**Band gap, refractive index at 589 nm and extinction coefficient at 589 nm calculated for crystals that contain oxygen**

For 7 crystals that contain oxygen we calculated the band gap, refractive index at 589 nm and extinction coefficient at 589 nm with PBEsol, using Elk. The results are collected in the table below. Structural relaxation had been performed separately, using r2SCAN, before the properties were calculated.

| crystal | structure | band gap (eV) | refractive index at 589 nm | extinction coefficient at 589 nm |
|---|---|---|---|---|
| Ca3SnO | Pm-3m | 0.0 | 3.65 | 1.91 |
| Ca6SiSnO2 | P4/mmm | 0.0 | 3.71 | 1.79 |
| PbO2 | rutile | 0.0 | 2.49 | 0.63 |
| NbPbO3 | cubic perovskite | 0.0 | 0.75 | 0.50 |
| PbTiO3 | cubic perovskite | 1.6 | 3.41 | 0.03 |
| La2ScAlO6 | R-3 | 4.3 | 2.34 | 0.00 |
| La2AlInO6 | R-3 | 4.1 | 2.30 | 0.00 |

In general, the refractive index at 589 nm tends to be higher where the extinction coefficient at 589 nm is higher. The comparison of NbPbO3 with La2ScAlO6 runs counter to this trend. Although NbPbO3 has the higher extinction coefficient at 589 nm of the two (0.50 against 0.00), its refractive index at 589 nm is lower (0.75 against 2.34). At 3.71, the refractive index at 589 nm of Ca6SiSnO2 is the highest in the set. The lowest value, 0.75, belongs to NbPbO3. Calculations with PBEsol usually give band gaps smaller than the measured ones, and the values here should be read with this in mind.